# Young's modulus and Debye temperature of crystals of two elements

This table gives Young's modulus and Debye temperature for 8 crystals of two elements, all values calculated with MACE-MPA-0 in MACE.

```
crystal   structure  Young's modulus (GPa)  elastic Debye temperature (K)
Ge11Sn         P3m1                  93.15                            302
CaO       rock salt                 183.45                            652
MgTe      NiAs type                  58.01                            242
CoPt         P4/mmm                 290.03                            374
SrI2       fluorite                  12.94                             99
NaSn3    Cu3Au type                  36.68                            170
NbIr         P4/mmm                 273.92                            351
Co3Tc          Imm2                 279.21                            486
```

The Debye temperature broadly follows the Young's modulus: crystals whose Young's modulus is higher mostly have a higher Debye temperature. CoPt departs from this: its Young's modulus is higher than that of CaO (290.03 GPa against 183.45 GPa), yet its Debye temperature is lower (374 K against 652 K). The highest Young's modulus, 290.03 GPa, belongs to CoPt, the lowest, 12.94 GPa, to SrI2.